Consider the 9 point defects in crystals that contain silicon in the table below, whose distance to the site's neighbours, density of states near the Fermi level and change in volume per atom have been obtained from PBE calculations run in the unnamed code.

| crystal | crystal structure | defect | mean distance to neighbours (Å) | DOS within 0.4 eV of the Fermi level (states/eV per atom) | change in volume (%) |
|---|---|---|---|---|---|
| HfTiSi2Ge2 | F222 | Ta-doped, cell of 36 atoms | 2.817 | 0.33 | 0.024 |
| NiPd2Pt5Si8 | Pm | 12.5% Ga | 2.636 | 0.25 | 0.798 |
| Ni3PtSi4 | Pm | 8.33% Pd | 2.613 | 0.31 | 1.417 |
| TiSi | Pnma | 6.25% V | 2.593 | 0.44 | -0.745 |
| CoCuSi4 | R-3m | Ag-doped, cell of 24 atoms | 2.559 | 0.29 | 3.214 |
| Co4NiSi10 | C2/m | 25% Pt | 2.492 | 0.25 | 5.237 |
| Co3Ni2Si10 | C2/m | 5% Al | 2.393 | 0.25 | 0.731 |
| Si5Ge3SnC3 | Cm | P-doped, cell of 24 atoms | 2.304 | 0.17 | -1.540 |
| Si4GeC3 | P-43m | P-doped, cell of 64 atoms | 1.980 | 0.08 | -0.279 |

The density of states near the Fermi level ranges from 0.08 states/eV per atom for P-doped Si4GeC3 up to 0.44 states/eV per atom for TiSi with 6.25% V. Broadly speaking, the crystals with a higher density of states near the Fermi level are also those with a larger distance to the site's neighbours, though the link is a tendency rather than a rule. A case that runs against it is TiSi with 6.25% V, whose density of states near the Fermi level of 0.44 states/eV per atom exceeds the 0.25 states/eV per atom of NiPd2Pt5Si8 with 12.5% Ga, while its distance to the site's neighbours of 2.593 Å is smaller than the value for NiPd2Pt5Si8 with 12.5% Ga, 2.636 Å. Averaging the density of states near the Fermi level over the 3 crystals that contain germanium gives 0.19 states/eV per atom, compared with 0.30 states/eV per atom for the rest.